### Crystals of three elements: transverse speed of sound and longitudinal speed of sound

Values: transverse speed of sound and longitudinal speed of sound of 14 crystals of three elements, obtained from SevenNet-0 calculations run in SevenNet. The mean atomic mass is not a calculated result but follows from the formula.

```
crystal               transverse speed of sound (km/s)  longitudinal speed of sound (km/s)  mean atomic mass (u)
HfTaC (R3m)                                        2.1                                4.58                123.82
AlIn4N5 (I4/mmm)                                   3.2                                6.14                 55.63
CoNiMo2 (Pmmm)                                     1.9                                5.65                 77.38
AgAuPt2 (Pmm2)                                     1.4                                3.53                173.75
Ni3RuSi4 (Pm)                                      2.7                                5.96                 48.69
AlNi6Ru (P4/mmm)                                   2.9                                6.01                 60.03
TaSi7C8 (R3m)                                      4.8                                8.74                 29.60
NbW2Mo (P2/m)                                      1.7                                4.78                139.13
YNiSb (half-Heusler)                               2.2                                4.41                 89.79
Mn3Ni2Pt3 (P4mm)                                   1.7                                4.50                108.43
MnNi2Pt (Pmm2)                                     1.7                                4.00                 91.85
In3AsO6 (R3)                                       1.9                                4.50                 51.54
GeCO4 (P2)                                         3.5                                5.97                 24.77
Zr3Nb3Hg2 (R32)                                    1.7                                3.85                119.20
```

The transverse speed of sound ranges from 1.4 km/s for AgAuPt2 to 4.8 km/s for TaSi7C8. The transverse speed of sound mostly rises with the longitudinal speed of sound: a higher longitudinal speed of sound tends to come with a higher transverse speed of sound. The trend fails for NbW2Mo against YNiSb. With the higher longitudinal speed of sound (4.78 km/s against 4.41 km/s), NbW2Mo has the lower transverse speed of sound (1.7 km/s against 2.2 km/s). For the 3 crystals that contain carbon, the transverse speed of sound averages 3.5 km/s. For the others it averages 2.1 km/s.